# Table of lattice parameter a and phonon-limited resistivity at 300 K: crystals of space group F-43m

For 12 crystals of space group F-43m, unnamed-code calculations at the r2SCAN level give the lattice parameter a and phonon-limited resistivity at 300 K shown below.

```json
[
  {"crystal": "TiNiWMo", "a (Å)": 6.145, "resistivity from phonons at 300 K (μΩ cm)": 50.27},
  {"crystal": "HfTaAl4", "a (Å)": 7.310, "resistivity from phonons at 300 K (μΩ cm)": 18.48},
  {"crystal": "TiCu4Ir", "a (Å)": 6.684, "resistivity from phonons at 300 K (μΩ cm)": 46.11},
  {"crystal": "TaW2Mo", "a (Å)": 6.381, "resistivity from phonons at 300 K (μΩ cm)": 4.64},
  {"crystal": "Cu4AuSn", "a (Å)": 6.972, "resistivity from phonons at 300 K (μΩ cm)": 12.91},
  {"crystal": "ZrTiIrMo", "a (Å)": 6.412, "resistivity from phonons at 300 K (μΩ cm)": 23.50},
  {"crystal": "TiTaIrMo", "a (Å)": 6.306, "resistivity from phonons at 300 K (μΩ cm)": 11.05},
  {"crystal": "TiAlNiCu", "a (Å)": 5.909, "resistivity from phonons at 300 K (μΩ cm)": 32.91},
  {"crystal": "Cu4PdSn", "a (Å)": 6.891, "resistivity from phonons at 300 K (μΩ cm)": 20.18},
  {"crystal": "ZrNi4Cu", "a (Å)": 6.664, "resistivity from phonons at 300 K (μΩ cm)": 13.87},
  {"crystal": "ZrNi4Sn", "a (Å)": 6.866, "resistivity from phonons at 300 K (μΩ cm)": 69.70},
  {"crystal": "ZrInNi4", "a (Å)": 6.861, "resistivity from phonons at 300 K (μΩ cm)": 44.62}
]
```

The phonon-limited resistivity at 300 K does not follow the lattice parameter a in any clear way. Phonon-limited resistivity at 300 K ranges from 4.64 μΩ cm for TaW2Mo to 69.70 μΩ cm for ZrNi4Sn.